For 7 sheets that contain sulfur, the band gap and electron affinity were computed at the PBE0@PBE level with GPAW. The values are given in the table. Prior to these calculations, the structures were relaxed with PBE+D3(BJ).

\begin{tabular}{lrrr}
\hline
crystal & form & band gap (eV) & electron affinity (eV) \\
\hline
ZrHfS4 & single layer & 2.75 & 4.5 \\
ZrHf2S6 & single layer & 2.73 & 4.5 \\
HfS2 & single layer & 2.80 & 4.4 \\
InS & 2 layers & 2.79 & 4.1 \\
BiSbTe2S & single layer & 1.77 & 3.9 \\
Mo2Se3S & 2 layers & 2.22 & 3.2 \\
P2S3 & 2 layers & 3.62 & 2.8 \\
\hline
\end{tabular}

We found no systematic connection between the band gap and the electron affinity here. For the 3 crystals that contain hafnium, the mean electron affinity came to 4.5 eV. For the remaining crystals it came to 3.5 eV.